This table contains density, formation energy, volume per atom and band gap of 7 crystals of space group C2/m that contain bromine, computed at the PBE+D3(BJ) level with GPAW. Calculations with PBE+D3(BJ) usually give band gaps smaller than measured ones.

```
crystal     density (g/cm³)  formation energy (eV/atom)  volume per atom (Å³)  band gap (eV)
CrBr2                  4.50                      -0.857                 26.03            0.2
CuAsBr4                4.87                      -0.499                 26.06            0.2
LiAsBr4                4.23                      -1.022                 26.26            1.9
Bi4AsSe4Br             7.63                      -0.316                 28.42            0.0
Bi4AsTe4Br             7.82                      -0.231                 31.87            0.0
NbBiBr8                4.86                      -0.972                 32.16            0.4
BiBr3                  5.23                      -0.981                 35.62            2.7
```

Where the band gap is larger, the formation energy is usually lower. Not all crystals follow this pattern. For BiBr3, the band gap is 2.7 eV and thus larger than the 1.9 eV of LiAsBr4, while the formation energy of BiBr3 (-0.981 eV/atom) is higher than that of LiAsBr4 (-1.022 eV/atom).